### Crystals that contain cadmium compared by band gaps

I ran HSE06@PBE calculations in GPAW for 10 crystals that contain cadmium, and the table collects the resulting band gaps. The structures themselves come from an earlier relaxation with PBEsol. The mean atomic mass in the table follows from the formula alone, not from any calculation.

```
crystal      structure  mean atomic mass (u)  band gap (eV)
BaCdF4            R-3m                    54            5.9
MgCdC2O6           R-3                    26            5.7
CaCdC2O6           R-3                    27            5.5
CdSO4              I-4                    35            5.5
SrCdAs2O7          P-1                    42            4.3
Nb2ZnCdO7         Imma                    43            3.4
Cd3SiO5         P4/nmm                    49            2.5
MgCdTe2             Cm                    98            2.3
MgCd2HgTe4          Cm                   120            1.5
Cd7HgTe2Se6       Amm2                   107            1.0
```

The largest band gap in the table belongs to BaCdF4, at 5.9 eV, and the smallest to Cd7HgTe2Se6, at 1.0 eV. Crystals with a higher mean atomic mass mostly turn out to have a smaller band gap. The tendency does not hold for BaCdF4 compared with SrCdAs2O7. Although the mean atomic mass of BaCdF4 is higher (54 u against 42 u), its band gap, 5.9 eV, is larger than the 4.3 eV of SrCdAs2O7. Averaging the band gap gives 1.6 eV for the 3 crystals that contain tellurium and 4.7 eV for all the others.